Worked example: band gap and effective electron mass of crystals of three elements

The band gap and effective electron mass of 17 crystals of three elements were calculated with r2SCAN+D4. The program was VASP. The results are in the table. The atomic positions and cells had already been relaxed with PBEsol.

| crystal | band gap (eV) | electron mass (mₑ) |
|---|---|---|
| La2MgO4 (I4/mmm) | 2.9 | 0.554 |
| KCu3O2 (R-3m) | 1.6 | 1.166 |
| Na2SiO3 (Cmc2_1) | 4.6 | 0.473 |
| Al5GaN6 (P3m1) | 4.0 | 0.308 |
| Mg3Al2O6 (R3m) | 4.4 | 0.366 |
| Al4AsP3 (R3m) | 1.6 | 0.330 |
| NaCu3O2 (R-3m) | 1.5 | 2.174 |
| AlBN2 (R3m) | 3.7 | 0.421 |
| AlB2N3 (Imm2) | 3.6 | 0.399 |
| Al2In3P5 (I-4m2) | 1.7 | 0.258 |
| K5Na3S4 (P-43m) | 2.8 | 0.355 |
| CsInO2 (P6_3/mmc) | 2.7 | 0.314 |
| K7NaS4 (P-43m) | 2.8 | 0.368 |
| Ag2TeO3 (C2/m) | 1.2 | 0.943 |
| AlB4N5 (R3m) | 3.3 | 0.500 |
| CsAuCl3 (I4/mmm) | 0.6 | 0.180 |
| Li5BrCl4 (R-3m) | 6.2 | 0.490 |

The band gap and the effective electron mass show no clear relation in this table. The effective electron mass ranges from 0.180 mₑ for CsAuCl3 to 2.174 mₑ for NaCu3O2. On average, the effective electron mass is 0.856 mₑ for the crystals that contain oxygen, of which there are 7. It is 0.361 mₑ for the rest.